The table summarizes r2SCAN results from the unnamed code for the density of states near the Fermi level and maximum atomic spin moment of 8 point defects in crystals that contain cobalt. The geometries were taken from an earlier relaxation carried out with PBEsol.

```
crystal,crystal structure,defect,DOS within 0.4 eV of the Fermi level (states/eV per atom),max. spin moment of an atom (μB)
Co4Cu3,P3m1,4.17% Ni,0.6,1.91
Co3Ir,Cmmm,16.7% Zn,1.0,2.02
MnFeCo2Ni4,Pmm2,25% Cu,0.7,3.47
Al2CoAg,P4/mmm,"Co-on-Ag antisite, cell of 32 atoms",0.3,1.32
MnCo2Si,Heusler,"In-doped, cell of 32 atoms",0.3,3.12
Co,hcp,4.17% Zn,0.8,1.88
ThCo2Si2,I4/mmm,"Ga-doped, cell of 25 atoms",0.6,0.67
Co6Ru,C2/m,16.7% Al,0.8,1.79
```

We find no consistent pattern linking the density of states near the Fermi level to the maximum atomic spin moment in this table.